Calculations with PET-OMat-S, carried out in UPET, gave the elastic constant C11, elastic constant C33 and shear modulus of 15 crystals of space group R3m shown in the table.

```
crystal      C11 (GPa)  C33 (GPa)  shear modulus (GPa)
Ta2Nb3V2C7       514.3        488                  178
TaSi6C7          426.8        478                  130
Co2Ni3Cu2        325.9        336                   81
ZnGeN2           265.7        288                   78
ZnAl3C3          265.6        244                   73
GaAlP2           151.7        161                   49
Ga3In2P5         122.0        142                   39
TiAl2Ag          140.9        209                   36
ZrTaSiC          250.5        268                   35
CaMgSi2Ge2       112.7         89                   32
BeCdSeS           78.1        145                   25
Al2Ga2InSb5       79.1         89                   25
Mn2NiAuPb2        97.8         99                   19
Be2Cd5S7          72.1        125                   17
Cu5TeSe2S2        81.5        103                   10
```

The highest shear modulus in the set belonged to Ta2Nb3V2C7, at 178 GPa, while Cu5TeSe2S2 had the lowest shear modulus, at 10 GPa. A tendency was seen for the elastic constant C11 to be higher in crystals with a higher shear modulus.

Compared with ZrTaSiC, Ga3In2P5 had a higher shear modulus (39 GPa against 35 GPa) but a lower elastic constant C11 (122.0 GPa against 250.5 GPa), contrary to the trend. The mean shear modulus was 114 GPa among the 3 crystals that contain tantalum and 40 GPa among those that did not.